**A table of chlorine-doped crystals and their maximum atomic spin moment, substitution energy and maximum gap near the Fermi level**

Below are calculated maximum atomic spin moment, substitution energy and maximum gap near the Fermi level for 6 chlorine-doped crystals. The calculations used r2SCAN and ran in VASP.

| crystal | crystal structure | defect | max. spin moment of an atom (μB) | substitution energy (eV) | max. gap near the Fermi level (eV) |
|---|---|---|---|---|---|
| LuScAl2O6 | P-3m1 | Cl-doped, cell of 30 atoms | 0.241 | 6.167 | 4.3 |
| Na2SO4 | Fddd | Cl-doped, cell of 28 atoms | 0.262 | 3.088 | 2.9 |
| Li3AsO4 | Pmn2_1 | Cl-doped, cell of 32 atoms | 0.260 | 3.550 | 2.6 |
| Cs3TaO8 | I-42m | Cl-doped, cell of 24 atoms | 0.443 | -0.523 | 1.9 |
| CaCrF4 | I4/mcm | Cl-doped, cell of 24 atoms | 3.744 | 2.923 | 1.8 |
| MnHO2 | P2_1/c | Cl-doped, cell of 32 atoms | 4.326 | 2.864 | 0.7 |

The maximum gap near the Fermi level and the maximum atomic spin moment tend to move in opposite directions. Where the maximum gap near the Fermi level is larger, the maximum atomic spin moment is usually smaller. Cl-doped Na2SO4 and Cl-doped Li3AsO4 go against the trend. The maximum gap near the Fermi level is 2.9 eV for Cl-doped Na2SO4 and 2.6 eV for Cl-doped Li3AsO4. But the maximum atomic spin moment is 0.262 μB for Cl-doped Na2SO4 and 0.260 μB for Cl-doped Li3AsO4, so it is larger for Cl-doped Na2SO4.

The defects are neutral. Their energies are for atoms exchanged with the pure elements.